Quantum ESPRESSO 7.5 was used with PBEsol to calculate lattice parameter b and lattice parameter a. The calculations cover 7 crystals of space group Cmmm that contain arsenic. The table below gives the results.

| crystal | b (Å) | a (Å) |
|---|---|---|
| ScAsO4 | 6.75 | 6.402 |
| NbAsO4 | 6.85 | 6.708 |
| TaAsO4 | 6.91 | 6.738 |
| TaAsS4 | 8.45 | 8.289 |
| TaAsSe4 | 8.96 | 8.792 |
| TaAsSe2O2 | 9.07 | 7.004 |
| SrCaFe4As4 | 10.51 | 5.597 |

The lattice parameter b ranges from 6.75 Å for ScAsO4 to 10.51 Å for SrCaFe4As4. No clear tendency links the lattice parameter a to the lattice parameter b in these data. Consider the 4 crystals that contain oxygen. Their lattice parameter b averages 7.39 Å. The remaining crystals average 9.31 Å.